Below you will find 20 films with (100) faces with their mean nearest-neighbour distance and density of states near the Fermi level, all of them computed with LDA in VASP 6.6.1.

| crystal | crystal structure | film | mean nearest-neighbour distance (Å) | DOS within 0.2 eV of the Fermi level (states/eV per atom) |
|---|---|---|---|---|
| Ca2CuCl2O2(100) | I4/mmm | 9.5 Å | 2.2499 | 0.22 |
| Cu3Sn(100) | Pmmn | 8.4 Å | 2.5608 | 0.31 |
| YB4(100) | P4/mbm | 3.5 Å | 1.7990 | 0.36 |
| ZrPtSi2(100) | Pmn2_1 | 8.1 Å | 2.5176 | 0.36 |
| Co3Ni2Si10(100) | C2/m | 10.8 Å | 2.2581 | 0.37 |
| NiIr2Si6(100) | Immm | 7.8 Å | 2.3407 | 0.38 |
| TiTaAl4(100) | P2/m | 12.1 Å | 2.6849 | 0.47 |
| Ag3Sn(100) | Pmmn | 4.7 Å | 2.8730 | 0.50 |
| MgAl2InSi2(100) | Pmn2_1 | 4.0 Å | 2.5239 | 0.50 |
| LaPd2Sb2(100) | P4/nmm | 6.9 Å | 2.7164 | 0.51 |
| ZrNiGe2(100) | Pmn2_1 | 5.9 Å | 2.4706 | 0.53 |
| LaNiBN(100) | P4/nmm | 3.7 Å | 1.8123 | 0.55 |
| WP(100) | Pnma | 5.7 Å | 2.4183 | 0.55 |
| NbWO4(100) | Cmmm | 3.5 Å | 1.9367 | 0.57 |
| VO2(100) | – | 11 Å, O at the surface | 1.8270 | 0.65 |
| TiSi2(100) | Fddd | 3.6 Å | 2.4301 | 0.68 |
| TiSi(100) | Cmmm | 9.0 Å | 2.5988 | 0.78 |
| Ru5Si3(100) | Pbam | 13.0 Å | 2.3790 | 0.85 |
| NiRu(100) | – | 8 Å, Ni at the surface | 2.5037 | 1.43 |
| FeCoNi(100) | – | 12 Å, Co at the surface | 2.3837 | 1.51 |

Of all the crystals here, FeCoNi(100) has the highest density of states near the Fermi level (1.51 states/eV per atom), while Ca2CuCl2O2(100) has the lowest (0.22 states/eV per atom). I don't see a clear connection between the density of states near the Fermi level and the mean nearest-neighbour distance in these results.